Below, the electron affinity, mean nearest-neighbour distance and ionisation energy are listed for 15 films with (11-20) faces. These values were obtained from calculations with PBEsol in VASP 6.6.1.

| crystal | crystal structure | film | electron affinity (eV) | mean nearest-neighbour distance (Å) | ionisation energy (eV) |
|---|---|---|---|---|---|
| ZnS(11-20) | wurtzite | 9.5 Å | 3.51 | 2.277 | 6.1 |
| GeSn2Pb(11-20) | P3m1 | 4.5 Å | 4.35 | 2.704 | 4.4 |
| Al2InB3N6(11-20) | – | 9 Å, In at the surface | 3.40 | 1.615 | 4.2 |
| AlInAsP(11-20) | R3m | 4.1 Å | 3.72 | 2.386 | 5.6 |
| YCoO3(11-20) | R-3c | 8.0 Å | 5.15 | 1.937 | 5.2 |
| ZnGeN2(11-20) | P3m1 | 9.5 Å | 5.00 | 1.850 | 5.1 |
| MgCdSeS(11-20) | – | 8 Å, Se at the surface | 3.95 | 2.461 | 6.0 |
| Al2PN(11-20) | R3m | 8.6 Å | 4.37 | 1.984 | 5.0 |
| InCuO2(11-20) | R-3m | 5.0 Å | 4.29 | 1.883 | 4.7 |
| LiGaO2(11-20) | R-3m | 4.4 Å | 3.50 | 1.896 | 5.5 |
| Ga2InSb3(11-20) | P3m1 | 6.6 Å | 4.60 | 2.677 | 4.6 |
| ZnHgS2(11-20) | – | 8 Å, S at the surface | 4.47 | 2.332 | 5.9 |
| GaIn4As3P2(11-20) | R3m | 4.2 Å | 3.66 | 2.484 | 5.3 |
| LaAlO3(11-20) | R-3c | 10.7 Å | 2.57 | 1.968 | 6.3 |
| SrEuAsI(11-20) | R3m | 4.5 Å | 2.34 | 2.941 | 2.6 |

Within this table, the electron affinity gives no clear indication of the ionisation energy. Averaged over the 3 crystals that contain arsenic, the electron affinity comes to 3.24 eV. The other crystals give a mean of 4.10 eV. The largest electron affinity in the table is found for YCoO3(11-20) (5.15 eV), and the smallest for SrEuAsI(11-20) (2.34 eV).